## Formation energy and band gap of crystals that contain calcium

This table holds calculated formation energy and band gap of 11 crystals that contain calcium. Method: PBE, program: GPAW 26.7.0.

| crystal | structure | formation energy (eV/atom) | band gap (eV) |
|---|---|---|---|
| Ca2SiCO6 | R32 | −2.457 | 3.742 |
| CaZrO3 | Imma | −3.289 | 3.641 |
| Ca2TiSnO6 | Pmm2 | −2.578 | 2.701 |
| CaTa2O6 | Fm-3m | −2.894 | 2.104 |
| CaMgAsI | Pmm2 | −0.924 | 1.066 |
| Ca2VBiO6 | I4/m | −2.179 | 0.627 |
| BaCaLiMgZn2 | Pm | −0.114 | 0.000 |
| CaSnSO2 | P4/mmm | −1.536 | 0.000 |
| BaCa3S | Pm-3m | −0.639 | 0.000 |
| CaZrTe3 | P6_3/mmc | −0.854 | 0.000 |
| CaCuP | P6_3/mmc | −0.878 | 0.000 |

Of all crystals here, BaCaLiMgZn2 has the highest formation energy and CaZrO3 the lowest. A smaller band gap is mostly found in crystals whose formation energy is higher.

Compare Ca2SiCO6 and CaTa2O6: the formation energy is higher for Ca2SiCO6 (−2.457 eV/atom, against −2.894 eV/atom), but the band gap is larger (3.742 eV, against 2.104 eV). 6 crystals here contain oxygen. Their formation energy averages −2.489 eV/atom, against −0.682 eV/atom for the others. Band gaps from PBE are usually smaller than measured ones.